The density of states near the Fermi level and formation energy of crystals of space group I4/mmm

Calculations with r2SCAN, performed in VASP 6.6.1, provide the density of states near the Fermi level and formation energy of 11 crystals of space group I4/mmm, which are shown in the table. While the other quantities were calculated, the mean atomic mass is obtained simply from the formula.

| crystal | DOS within 0.2 eV of the Fermi level (states/eV per atom) | formation energy (eV/atom) | mean atomic mass (u) |
|---|---|---|---|
| AlPd8 | 1.0 | -0.3135 | 97.59 |
| V8Pt | 1.0 | -0.2331 | 66.96 |
| Nb8In | 1.0 | -0.0126 | 95.34 |
| MgPd3 | 0.8 | -0.4805 | 85.89 |
| Ti4AlSi3 | 0.5 | -0.5209 | 37.84 |
| Al4CoNiRu2 | 0.5 | -0.6879 | 53.46 |
| In3Te2S | 0.4 | -0.4076 | 105.29 |
| Sc2GaC2 | 0.4 | -0.5327 | 36.73 |
| Sr2Ti2P2OF2 | 0.4 | -2.6577 | 42.99 |
| HfTi2CN2 | 0.4 | -1.6544 | 52.37 |
| CuAgSn | 0.3 | 0.0856 | 96.71 |

As a rule, though not without exceptions, the crystals whose mean atomic mass is higher are also those whose formation energy is higher. A case that does not fit is that of In3Te2S and Nb8In. The mean atomic mass is 105.29 u for In3Te2S and 95.34 u for Nb8In, and the formation energy is -0.4076 eV/atom and -0.0126 eV/atom, so the crystal with the higher mean atomic mass here has the lower formation energy.